The density of states near the Fermi level, change in volume per atom and distance to the site's neighbours of point defects in crystals that contain nickel

This table covers 8 point defects in crystals that contain nickel. Their density of states near the Fermi level, change in volume per atom and distance to the site's neighbours were obtained from calculations with revTPSS in VASP 6.6.1.

```
crystal,crystal structure,defect,DOS within 0.4 eV of the Fermi level (states/eV per atom),change in volume (%),mean distance to neighbours (Å)
TlNi2Se2,I4/mmm,"S-doped, cell of 25 atoms",0.97,-0.9,2.21
CoNiCu,P3m1,25% Fe,0.91,0.9,2.48
ScNi2,cubic Laves,"Ta-doped, cell of 24 atoms",0.81,-0.8,2.82
NiS,NiAs type,16.7% Au,0.69,7.7,2.59
NiBi,NiAs type,25% Sb,0.61,-2.9,2.64
Ni5Te8,P-3m1,"Zn-doped, cell of 26 atoms",0.58,0.8,2.71
In6Ni5Ag,Pmmm,16.7% Cd,0.54,-0.1,2.67
Cd3Ni,Cu3Au type,16.7% Au,0.47,-2.4,2.87
```

Of all entries, the highest density of states near the Fermi level belongs to S-doped TlNi2Se2 (0.97 states/eV per atom) and the lowest density of states near the Fermi level to Cd3Ni with 16.7% Au (0.47 states/eV per atom). A higher density of states near the Fermi level tends to go with a smaller distance to the site's neighbours, although not in every case. Ta-doped ScNi2 has a higher density of states near the Fermi level than NiBi with 25% Sb (0.81 states/eV per atom against 0.61 states/eV per atom), yet its distance to the site's neighbours is larger, at 2.82 Å against 2.64 Å.